Films with (010) faces: mean nearest-neighbour distance, ionisation energy and minimum direct gap

Each row of the table belongs to one of 12 films with (010) faces and gives mean nearest-neighbour distance, ionisation energy and minimum direct gap, calculated with HSE06 in VASP 6.6.1.

```
crystal	crystal structure	film	mean nearest-neighbour distance (Å)	ionisation energy (eV)	minimum direct gap (eV)
NbAlO4(010)	P2_12_12	7.4 Å	1.86	7.499	3.9
SiGeN2O(010)	Cc	11.3 Å	1.68	7.439	4.0
Al4GaAsP4(010)	Cm	3.9 Å	2.30	6.377	3.0
CaAl2O4(010)	P2_1/m	9.4 Å	1.93	6.359	5.3
InAlN2(010)	Pna2_1	16.6 Å	1.93	6.234	2.6
ZnInAgTe3(010)	Cm	4.5 Å	2.64	5.668	2.3
AlGa2As2P(010)	Imm2	11.9 Å	2.39	5.631	2.2
Al4Sb2AsP(010)	Cm	6.2 Å	2.45	5.626	0.8
Al3Ga3Sb2As3P(010)	Cm	6.1 Å	2.45	5.615	1.1
Cu2SiSeS2(010)	Imm2	11.0 Å	2.19	5.264	1.5
Al2BAs3(010)	Imm2	5.7 Å	2.24	4.922	1.0
KTlO(010)	C2/m	7.2 Å	2.39	4.000	2.0
```

The minimum direct gap is largest for CaAl2O4(010) (5.3 eV) and smallest for Al4Sb2AsP(010) (0.8 eV). The ionisation energy and the minimum direct gap tend to rise together: a crystal whose ionisation energy is higher usually has a larger minimum direct gap. Against the trend, the minimum direct gap of Al4Sb2AsP(010) (0.8 eV) is smaller than that of KTlO(010) (2.0 eV), even though the ionisation energy of Al4Sb2AsP(010) is higher, 5.626 eV against 4.000 eV. The same kind of exception occurs for NbAlO4(010) against CaAl2O4(010). With 7.499 eV, NbAlO4(010) has the higher ionisation energy of the two (6.359 eV for CaAl2O4(010)), while its minimum direct gap of 3.9 eV is smaller than the 5.3 eV of CaAl2O4(010). Taking the 4 crystals that contain oxygen as one group, their mean minimum direct gap is 3.8 eV, against 1.8 eV for the rest. With an ionisation energy of 6.377 eV and 6.359 eV, Al4GaAsP4(010) and CaAl2O4(010) are close, but their minimum direct gap differs clearly, 3.0 eV against 5.3 eV.